We consider 9 point defects in crystals that contain tantalum. Their distance to the site's neighbours and density of states near the Fermi level were calculated with VASP at the PBE level and are listed below.

\begin{tabular}{lrrrr}
\hline
crystal & crystal structure & defect & mean distance to neighbours (Å) & DOS within 0.4 eV of the Fermi level (states/eV per atom) \\
\hline
TaWMo2 & P2/m & 12.5\% Ti & 2.782 & 0.51 \\
TaN & P6\_3/mmc & 25\% S & 2.513 & 0.33 \\
Ba2TaSnO6 & P4/mmm & Sb-doped, cell of 40 atoms & 2.218 & 0.09 \\
Ta2Nb4C3N3 & P3m1 & 11.1\% Si & 2.402 & 0.38 \\
HfTaSe4 & – & 12.5\% Bi, sheet & 3.020 & 0.41 \\
TaNb5N6 & R32 & 5\% Bi & 2.444 & 0.13 \\
TaW2N3 & P-6m2 & S-doped, cell of 24 atoms & 2.365 & 0.41 \\
TaSiC2 & P3m1 & Nb-doped, cell of 32 atoms & 2.092 & 0.26 \\
Ta & bcc & 1.85\% Hf & 2.935 & 1.35 \\
\hline
\end{tabular}

On the whole, the crystals with the higher density of states near the Fermi level are also those with the larger distance to the site's neighbours. Compare S-doped TaW2N3 with TaN with 25% S. The density of states near the Fermi level is higher for S-doped TaW2N3 (0.41 states/eV per atom, against 0.33 states/eV per atom), while the distance to the site's neighbours of S-doped TaW2N3 is smaller (2.365 Å, against 2.513 Å). The density of states near the Fermi level ranges from 0.09 states/eV per atom for Sb-doped Ba2TaSnO6 to 1.35 states/eV per atom for Ta with 1.85% Hf.